Calculated volume per atom and shear modulus of crystals of three elements

Calculations with r2SCAN in the unnamed plane-wave code supplied the volume per atom and shear modulus of the 14 crystals of three elements shown in the table.

| crystal | volume per atom (Å³) | shear modulus (GPa) |
|---|---|---|
| Ga2SbP (Pmc2_1) | 24.2 | 43.48 |
| Al2NiPt5 (I4/mmm) | 14.2 | 108.59 |
| CeZr3O8 (Pm-3m) | 11.6 | 102.57 |
| NiPt3Si4 (Pm) | 14.3 | 83.45 |
| ZrSnTe (P4/nmm) | 24.6 | 57.43 |
| YNbO4 (P2/c) | 12.2 | 70.34 |
| Hf3AlN (Cmcm) | 16.6 | 107.70 |
| SrGeO3 (cubic perovskite) | 11.0 | 136.71 |
| GdGa3O6 (C2/m) | 12.5 | 62.53 |
| Cu2BrCl (P-4m2) | 20.9 | 10.60 |
| Zn2AgAu (Heusler) | 15.5 | 26.30 |
| In5Sb2P3 (I-4m2) | 29.3 | 28.02 |
| PtRhRu2 (I4/mmm) | 14.0 | 183.17 |
| Ti3GeO8 (C2/m) | 10.1 | 125.30 |

Where the shear modulus is higher, the volume per atom is usually smaller. One departure from the trend concerns Hf3AlN and GdGa3O6. The shear modulus is 107.70 GPa for Hf3AlN and 62.53 GPa for GdGa3O6, while the volume per atom is 16.6 Å³ and 12.5 Å³ respectively, so the volume per atom of Hf3AlN is larger. Al2NiPt5 is a further exception when compared with YNbO4. Its shear modulus is higher, 108.59 GPa versus 70.34 GPa, but its volume per atom is larger, 14.2 Å³ versus 12.2 Å³.